# Table: density of states near the Fermi level and work function of films that contain titanium

Calculated density of states near the Fermi level and work function for 13 films that contain titanium are tabulated here. Method: r2SCAN, program: VASP. Geometries come from an earlier relaxation with PBEsol.

```json
[
  {"crystal": "HfTiNb2C4(010)", "crystal structure": "C2/m", "film": "4.7 Å", "DOS within 0.2 eV of the Fermi level (states/eV per atom)": 0.50, "work function (eV)": 3.80},
  {"crystal": "Ti2NbN3(001)", "crystal structure": "Immm", "film": "4.5 Å", "DOS within 0.2 eV of the Fermi level (states/eV per atom)": 0.55, "work function (eV)": 3.28},
  {"crystal": "Ti4CN3(110)", "crystal structure": "P4/mmm", "film": "10.6 Å", "DOS within 0.2 eV of the Fermi level (states/eV per atom)": 0.42, "work function (eV)": 3.04},
  {"crystal": "TiNbC2(10-10)", "crystal structure": "R-3m", "film": "4.5 Å", "DOS within 0.2 eV of the Fermi level (states/eV per atom)": 0.65, "work function (eV)": 4.16},
  {"crystal": "TiAl2(100)", "crystal structure": "Cmmm", "film": "5.9 Å", "DOS within 0.2 eV of the Fermi level (states/eV per atom)": 0.58, "work function (eV)": 4.23},
  {"crystal": "TiNiSi(010)", "crystal structure": "Pnma", "film": "7.3 Å", "DOS within 0.2 eV of the Fermi level (states/eV per atom)": 0.91, "work function (eV)": 4.51},
  {"crystal": "MgTi3Pd2(101)", "crystal structure": "–", "film": "12 Å, Mg at the surface", "DOS within 0.2 eV of the Fermi level (states/eV per atom)": 0.79, "work function (eV)": 3.32},
  {"crystal": "TiNbO4(100)", "crystal structure": "Cmmm", "film": "13.2 Å", "DOS within 0.2 eV of the Fermi level (states/eV per atom)": 0.45, "work function (eV)": 4.78},
  {"crystal": "Ti2Ta2Nb2C3(001)", "crystal structure": "C2/m", "film": "7.2 Å", "DOS within 0.2 eV of the Fermi level (states/eV per atom)": 0.79, "work function (eV)": 4.60},
  {"crystal": "ZrTiMo2C4(010)", "crystal structure": "C2/m", "film": "6.2 Å", "DOS within 0.2 eV of the Fermi level (states/eV per atom)": 0.50, "work function (eV)": 3.78},
  {"crystal": "TiTaSi2Ge2(100)", "crystal structure": "C2", "film": "8.5 Å", "DOS within 0.2 eV of the Fermi level (states/eV per atom)": 0.58, "work function (eV)": 4.31},
  {"crystal": "Ti2Si3Ge(001)", "crystal structure": "P2/c", "film": "8.6 Å", "DOS within 0.2 eV of the Fermi level (states/eV per atom)": 0.61, "work function (eV)": 3.82},
  {"crystal": "Ti8CN3(100)", "crystal structure": "Cmmm", "film": "10.4 Å", "DOS within 0.2 eV of the Fermi level (states/eV per atom)": 0.79, "work function (eV)": 3.48}
]
```

This table shows no consistent relation between the work function and the density of states near the Fermi level. Ti2NbN3(001) (work function 3.28 eV, density of states near the Fermi level 0.55 states/eV per atom) and MgTi3Pd2(101) (work function 3.32 eV, density of states near the Fermi level 0.79 states/eV per atom) match in work function but not in density of states near the Fermi level.